The following table gives minimum optical phonon frequency, band gap and mean nearest-neighbour distance for 8 crystals that contain nickel, as calculated by the unnamed code at the rVV10 level.

\begin{tabular}{lrrrr}
\hline
crystal & structure & min. optical phonon at Γ (cm⁻¹) & band gap (eV) & mean nearest-neighbour distance (Å) \\
\hline
CdNiCl4 & C2/m & 73.6 & 1.31 & 2.480 \\
NiPS3 & C2/m & 106.4 & 0.62 & 2.144 \\
NiH12C12N2Cl4 & P-1 & 47.3 & 0.59 & 1.287 \\
NiCuH4O4 & P-1 & -116.2 & 0.30 & 1.188 \\
MnNiBr2Cl2 & C2/m & 85.4 & 0.18 & 2.517 \\
Ni3Ge & Cu3Au type & 156.8 & 0.00 & 2.545 \\
NiSe2 & CdI2 type & 116.1 & 0.00 & 2.434 \\
AlNiCu2 & F-43m & 168.3 & 0.00 & 2.513 \\
\hline
\end{tabular}

The data show a general tendency for mean nearest-neighbour distance to increase as minimum optical phonon frequency increases. NiPS3 departs from the tendency relative to CdNiCl4: minimum optical phonon frequency 106.4 cm⁻¹ against 73.6 cm⁻¹, mean nearest-neighbour distance 2.144 Å against 2.480 Å. Its mean nearest-neighbour distance is thus smaller although its minimum optical phonon frequency is higher. The largest value of minimum optical phonon frequency belongs to AlNiCu2 (168.3 cm⁻¹), the smallest to NiCuH4O4 (-116.2 cm⁻¹).

In the phonon tables, imaginary frequencies are listed as negative numbers. Any such entry indicates that the structure is not stable in this form.